Using LDA in Quantum ESPRESSO, I worked out the formation energies for 12 crystals that contain niobium, and these calculated values make up the table below. The mean atomic mass was not calculated but simply worked out from each formula.

```
crystal,structure,formation energy (eV/atom),mean atomic mass (u)
NbWMo,Fmm2,-0.073,124.23
Ta2NbN3,P-6,-1.572,82.80
NbWCN,P4/mmm,-0.473,75.69
Nb5P6,P6_3/mcm,-0.756,59.12
NbN,NiAs type,-1.569,53.46
Nb2CN,P4/mmm,-1.033,52.96
Nb5N6,P6_3/mcm,-1.539,49.87
Nb2S5,Pmmn,-0.734,49.44
NbVN2,P-6m2,-1.527,42.97
Ti2Nb2C3N,I4/mmm,-1.096,41.45
Nb3Al2GaN8,Pm,-1.072,36.75
Nb3Al3N8,P-6,-1.210,33.69
```

Looking at the formation energy, the two ends of the range are NbWMo at -0.073 eV/atom and Ta2NbN3 at -1.572 eV/atom. The mean atomic mass and the formation energy do not appear to be related in any obvious way here.